# Formation energies: values for crystals of space group Imm2

Listed here are 10 crystals of space group Imm2 with their formation energies. The values were calculated with PBEsol, using VASP. The mean atomic mass requires no calculation beyond the formula itself.

```
crystal     formation energy (eV/atom)  mean atomic mass (u)
HfMoAs2                        -0.6692                106.07
Mg2Hg3O5                       -1.2061                 73.04
LiTi2O4                        -2.9340                 23.81
RuRe3                          -0.0566                164.93
Al4BSbAs4                      -0.2197                 54.02
KYPdO3                         -1.9657                 47.07
BaSrSn2Se6                     -0.9177                 93.62
GePb3C2                         1.1536                119.71
Zr8Te3SeN8                     -1.6110                 65.18
YGaCu2O4                       -1.8427                 43.71
```

- The formation energy is highest for GePb3C2 and lowest for LiTi2O4, the two values being 1.1536 eV/atom and -2.9340 eV/atom.
- As a rule, though not without exceptions, the crystals whose formation energy is higher also have the higher mean atomic mass.
- Compared with Mg2Hg3O5, Al4BSbAs4 has the higher formation energy (-0.2197 eV/atom against -1.2061 eV/atom) and yet the lower mean atomic mass (54.02 u against 73.04 u).